### Worked example with crystals of three elements: volume per atom, elastic constant C13 and elastic constant C44

Below you will find 13 crystals of three elements. Their volume per atom, elastic constant C13 and elastic constant C44 were calculated with PET-OMat-S, and UPET was the program used.

| crystal | volume per atom (Å³) | C13 (GPa) | C44 (GPa) |
|---|---|---|---|
| CoNiW2 (P4/mmm) | 13.473 | 163.8 | 61.88 |
| Al3RhIr2 (P4/mmm) | 13.627 | 162.4 | 119.85 |
| Ti2AlN3 (P-3m1) | 9.266 | 130.1 | 176.47 |
| CoCuRu2 (P-6m2) | 12.709 | 115.7 | 91.24 |
| TiTaAg2 (P4/mmm) | 17.395 | 104.9 | 75.31 |
| YAl3O6 (R3) | 9.888 | 92.1 | 88.66 |
| AlCoNi2 (R3m) | 11.536 | 86.7 | 73.50 |
| ScGaAu (P6_3mc) | 18.672 | 63.1 | 36.92 |
| In2NiAu (P3m1) | 20.064 | 61.8 | 0.34 |
| Al4AsP3 (P6_3mc) | 21.495 | 36.7 | 38.07 |
| CoSb2O4 (P4_2/mbc) | 15.980 | 27.9 | 20.78 |
| SrCdGe (P-6m2) | 28.349 | 23.3 | 17.60 |
| LuMn2Sb2 (P-3m1) | 23.874 | 10.3 | 0.65 |

A quick scan shows that the elastic constant C13 ranges from 10.3 GPa for LuMn2Sb2 up to 163.8 GPa for CoNiW2. One trend stands out: when the elastic constant C44 is higher, the elastic constant C13 is in most cases higher too. Exceptions do occur, such as CoCuRu2 compared with CoNiW2. With 91.24 GPa against 61.88 GPa, CoCuRu2 has the higher elastic constant C44, but its elastic constant C13 (115.7 GPa) is lower than that of CoNiW2 (163.8 GPa).